Each of the 9 crystals of two elements in the table was calculated with PW91 using Quantum ESPRESSO 7.5, and the columns give their density of states near the Fermi level and Fermi velocity. The atomic positions and cell shapes had already been relaxed with PBE before the present calculations.

```
crystal     structure  DOS within 0.2 eV of the Fermi level (states/eV per atom)  mean Fermi velocity (×10⁵ m/s)
TaAl2        fluorite                                                       1.07                            3.57
TaGe         P6_3/mmc                                                       0.90                            3.76
Al2W     antifluorite                                                       1.15                            3.77
Nb3W            Fm-3m                                                       1.09                            5.72
TiGe         P6_3/mmc                                                       0.31                            3.12
NbN         NiAs type                                                       0.21                            4.50
MoN           WC type                                                       0.56                            6.13
ReMo        CsCl type                                                       0.99                            6.07
NbC          P6_3/mmc                                                       0.47                            5.77
```

Between the Fermi velocity and the density of states near the Fermi level there is no clear relation in this table. In Fermi velocity, MoN and ReMo hardly differ (6.13 ×10⁵ m/s against 6.07 ×10⁵ m/s). In density of states near the Fermi level, however, they are well apart, at 0.56 states/eV per atom and 0.99 states/eV per atom.